Crystals that contain cadmium: calculated Debye temperature, elastic constant C12 and density

For 15 crystals that contain cadmium, the table reports Debye temperature, elastic constant C12 and density as obtained from calculations with PBE. These calculations were carried out in VASP.

```
crystal             elastic Debye temperature (K)  C12 (GPa)  density (g/cm³)
CdHgS2 (R3m)                                  189       41.3             5.90
CdZnS2 (I-42d)                                275       52.0             4.38
Li2CdCl4 (spinel)                             225       26.7             2.85
CdO (P6_3mc)                                  229       86.0             6.23
CdPb2Se3 (P-3m1)                              179       39.4             7.61
Zn2Cd2HgS5 (R3m)                              236       40.7             5.00
Cd2SnSeS2 (P3m1)                              162       49.3             4.73
MgCd3 (P-6m2)                                 139       34.1             6.70
TaCd3 (Cu3Au type)                            256       79.4            10.83
CdCl2 (I-42d)                                  85        1.4             2.95
Zn4CdTe2S3 (R3m)                              249       38.3             4.82
CdSnO3 (R-3)                                  346      120.2             6.81
CdPt3 (Cu3Au type)                            229      167.7            17.56
Cr2CdSe4 (spinel)                             251       55.0             5.51
ZnCd2Te3 (P3m1)                               172       26.2             5.48
```

In most cases, a higher elastic constant C12 goes with a higher Debye temperature. CdPt3 runs against this tendency when compared with CdZnS2. Its elastic constant C12 is higher, with 167.7 GPa as opposed to 52.0 GPa. Its Debye temperature, however, is lower, with 229 K as opposed to 275 K. Of the crystals listed, CdSnO3 has the highest Debye temperature, at 346 K. The lowest Debye temperature belongs to CdCl2, at 85 K.